For each of 12 point defects in crystals that contain aluminium, the table gives maximum shift of a host atom, defect formation energy and outward shift of the neighbours. Values are results of PBEsol calculations carried out with VASP 6.6.1.

| crystal | crystal structure | defect | max. shift of a host atom (Å) | defect formation energy (eV) | mean outward shift of neighbours (Å) |
|---|---|---|---|---|---|
| Al2Ga6AsP7 | P3m1 | P-on-Ga antisite (site 2 of 6), cell of 48 atoms | 0.043 | 2.54 | 0.026 |
| Al2CuSiN4 | P-6m2 | Al-on-Cu antisite, cell of 32 atoms | 0.503 | -3.99 | -0.047 |
| AlGaInAs3 | Pm | As-on-Ga antisite (site 2 of 2), cell of 24 atoms | 0.112 | 1.92 | 0.106 |
| YSc3AlN5 | Cm | Y-on-Sc antisite (site 1 of 3), cell of 30 atoms | 0.098 | 0.98 | 0.069 |
| Sc2AlGaN4 | I-4 | Ga-on-Al antisite, cell of 32 atoms | 0.052 | 1.75 | 0.051 |
| AlN | zinc blende | N vacancy, cell of 31 atoms | 0.023 | 5.88 | 0.023 |
| AlCoCu | P3m1 | Cu vacancy, cell of 26 atoms | 0.067 | 1.34 | -0.020 |
| AlGa2N3 | Cm | Ga vacancy (site 1 of 4), cell of 23 atoms | 0.173 | 7.55 | 0.168 |
| Al3InAs3P | Amm2 | As-on-In antisite, cell of 32 atoms | 0.016 | 1.72 | -0.007 |
| Al | hcp | Al vacancy, cell of 47 atoms | 0.049 | 0.65 | -0.044 |
| GaAl3N4 | Pmn2_1 | Al-on-Ga antisite, cell of 32 atoms | 0.049 | -1.81 | -0.043 |
| Ta2AlC | P6_3/mmc | Al vacancy, cell of 31 atoms | 0.068 | 3.33 | -0.014 |

- Of the crystals listed, the Ga vacancy in AlGa2N3 has the highest defect formation energy, at 7.55 eV, and the Al-on-Cu antisite in Al2CuSiN4 the lowest, at -3.99 eV.
- The defect formation energy and the outward shift of the neighbours broadly rise together: a higher defect formation energy usually comes with a larger outward shift of the neighbours.
- A counterexample is the Al vacancy in Ta2AlC against the Y-on-Sc antisite in YSc3AlN5: its defect formation energy is higher (3.33 eV against 0.98 eV), but its outward shift of the neighbours of -0.014 Å is smaller than the 0.069 Å of the Y-on-Sc antisite in YSc3AlN5.

Energies are for neutral defects, with the pure elements as the source and sink of exchanged atoms.